The table lists the calculated formation energy and maximum zone-centre phonon frequency without LO shift of 17 crystals of three elements, obtained with PET-OMAD-S+D3(BJ) in UPET.

```
crystal,structure,formation energy (eV/atom),"max. phonon at Γ, no LO shift (cm⁻¹)"
Hf3Si3N8,C2,-1.40,949
MgSiN2,I-42d,-1.38,873
Mg4CdS5,I-4m2,-1.33,411
YAgSe2,P3m1,-1.16,221
MgZn5S6,Pmm2,-0.97,387
W2SeS3,Pmm2,-0.91,429
YGa5N6,P3m1,-0.75,752
Be2TeS,P-4m2,-0.64,595
Cd6SeS5,P-4m2,-0.63,296
NaLi2Bi,Heusler,-0.58,305
Al5InP6,P3m1,-0.44,478
WPBr,R3m,-0.20,398
ZrSi5C6,P31m,-0.19,911
AlIn4As5,R3m,-0.16,358
ZnGeAs2,I-42d,-0.07,277
GaAlSb2,R3m,-0.05,328
HfSiC2,P6_3mc,-0.03,848
```

Among these crystals the formation energy is highest for HfSiC2 (−0.03 eV/atom) and lowest for Hf3Si3N8 (−1.40 eV/atom). No consistent connection between maximum zone-centre phonon frequency without LO shift and formation energy appears in the table. For the 3 crystals that contain magnesium, the mean formation energy is −1.23 eV/atom, against −0.52 eV/atom for the others.